Computed density, volume per atom and formation energy of selected crystals of space group C2/m

We calculated the density, volume per atom and formation energy of 6 crystals of space group C2/m with LDA, using CP2K 2026.2. The results are summarized in the table.

```
crystal       density (g/cm³)  volume per atom (Å³)  formation energy (eV/atom)
MnAsTe3                 6.473                  26.3                      0.0100
Sb2As2Te3Se3            6.126                  27.5                     −0.0641
Y6ScGaN8                6.058                  13.0                     −1.8989
AlBAs2                  4.435                  17.6                      0.0006
AlBP2                   2.728                  15.2                     −0.2432
AlBN2                   2.621                  10.4                     −1.1275
```

The formation energy ranges from −1.8989 eV/atom for Y6ScGaN8 to 0.0100 eV/atom for MnAsTe3. In most cases, a crystal whose formation energy is higher also has a larger volume per atom. Compare MnAsTe3 with Sb2As2Te3Se3: the formation energy is 0.0100 eV/atom for MnAsTe3 and −0.0641 eV/atom for Sb2As2Te3Se3, so MnAsTe3 has the higher formation energy. Its volume per atom, however, is smaller, 26.3 Å³ against 27.5 Å³. On average, the formation energy is −0.0178 eV/atom for the 3 crystals that contain arsenic, and −1.0899 eV/atom for the rest. Consider AlBN2 −1.1275 eV/atom, AlBP2 −0.2432 eV/atom, AlBAs2 0.0006 eV/atom. Here a single element moves down its group, and each step gives a higher value of the formation energy.